Computed density, band gap and volume per atom for crystals of space group I4_1/amd that contain oxygen

The density, band gap and volume per atom given here for 9 crystals of space group I4_1/amd that contain oxygen are results of r2SCAN+D3(BJ) calculations run in the unnamed code. The mean atomic mass is not a result of the calculations but follows from the formula.

| crystal | density (g/cm³) | mean atomic mass (u) | band gap (eV) | volume per atom (Å³) |
|---|---|---|---|---|
| TiO2 | 3.9 | 26.62 | 2.522 | 11.308 |
| ZrSiO4 | 4.7 | 30.55 | 5.276 | 10.874 |
| ZrGeO4 | 5.4 | 37.98 | 5.164 | 11.707 |
| ZrO2 | 4.8 | 41.07 | 4.505 | 14.273 |
| HfSiO4 | 7.0 | 45.10 | 6.033 | 10.712 |
| HfGeO4 | 7.6 | 52.52 | 5.101 | 11.535 |
| BaCu2O2 | 6.1 | 59.28 | 1.593 | 16.190 |
| HfO2 | 8.4 | 70.16 | 5.032 | 13.936 |
| IrO2 | 10.4 | 74.74 | 0.000 | 11.974 |

The volume per atom ranges from 10.712 Å³ for HfSiO4 to 16.190 Å³ for BaCu2O2. In general, the volume per atom is smaller where the band gap is larger. The tendency does not hold for ZrGeO4 and TiO2. Although ZrGeO4 has a larger band gap, 5.164 eV against 2.522 eV, its volume per atom of 11.707 Å³ is larger than the 11.308 Å³ of TiO2. Along the series TiO2 11.308 Å³, ZrO2 14.273 Å³, HfO2 13.936 Å³, the steps down the group change the volume per atom in both directions. HfGeO4 and HfO2 have nearly the same band gap (5.101 eV and 5.032 eV) but clearly different volumes per atom (11.535 Å³ and 13.936 Å³).